### Calculated minimum direct gaps of crystals that contain carbon

The minimum direct gaps of 9 crystals that contain carbon appear in the table that follows. They come from calculations with DD-r2SCANH, carried out in VASP. All geometries were taken from earlier relaxations with r2SCAN+rVV10. Unlike the other columns, the mean atomic mass needs no calculation beyond the formula itself.

| crystal | structure | mean atomic mass (u) | minimum direct gap (eV) |
|---|---|---|---|
| ZnH6C2 | P2_1/c | 10.61 | 7.300 |
| CO2 | Cmce | 14.67 | 12.493 |
| CO2 | Pbcn | 14.67 | 11.870 |
| CO2 | rutile | 14.67 | 12.330 |
| NaCNO | Cm | 16.25 | 8.854 |
| HCCl2 | P2_1/c | 20.98 | 8.840 |
| CuCNO | Cm | 26.39 | 5.350 |
| AgCNO | Cm | 37.47 | 4.972 |
| Se2C | Pa-3 | 56.65 | 4.255 |

- The minimum direct gap is largest for CO2 (Cmce) (12.493 eV) and smallest for Se2C (4.255 eV).
- As a general tendency, where the minimum direct gap is larger, the mean atomic mass is lower.
- This does not hold for every pair. Although the minimum direct gap of CO2 (Cmce) (12.493 eV) is larger than that of ZnH6C2 (7.300 eV), the mean atomic mass of CO2 (Cmce) is higher: 14.67 u against 10.61 u.
- The 3 crystals that contain nitrogen have a mean minimum direct gap of 6.392 eV, while the others average 9.515 eV.